Effective hole mass and density of crystals of space group C2/m

The table lists the effective hole mass and density of 11 crystals of space group C2/m, as calculated with PBEsol in Quantum ESPRESSO 7.5. The mean atomic mass is not a result of the calculations but follows directly from the formula.

```
crystal    hole mass (mₑ)  density (g/cm³)  mean atomic mass (u)
LiAu7O4              0.25             12.1                 120.8
Sc5GaN6              0.40              4.8                  31.5
Y2ScGaN4             0.48              5.8                  43.6
ScAl5N6              0.55              4.2                  22.0
Hg6Si2O7             0.74              9.0                  91.4
Pb2OF5               1.31              6.8                  65.7
HfSi3O8              1.53              6.1                  32.6
LaScO3               1.61              4.8                  46.4
LiCrO2               2.19              4.5                  22.7
Zr2HfSiO8            2.42              6.3                  43.1
Ca2HfPtO6            2.71              7.7                  55.0
```

The mean atomic mass is mostly higher where the density is higher. This tendency is not followed by HfSi3O8 and LaScO3. Although HfSi3O8 has the higher density (6.1 g/cm³ against 4.8 g/cm³), its mean atomic mass is lower (32.6 u against 46.4 u). Density is given by the mean atomic mass divided by the volume per atom. For LaScO3, the heavier atoms are more than offset by a volume per atom of 15.96 Å³, against 8.91 Å³ for HfSi3O8, so LaScO3 is less dense than HfSi3O8. The mean density amounts to 4.9 g/cm³ among the 4 crystals that contain scandium and to 7.5 g/cm³ among the rest. Of all entries, the density is highest for LiAu7O4 (12.1 g/cm³) and lowest for ScAl5N6 (4.2 g/cm³). Some of these crystals exist only on paper, and calculations of this kind do not show whether all of them can be made.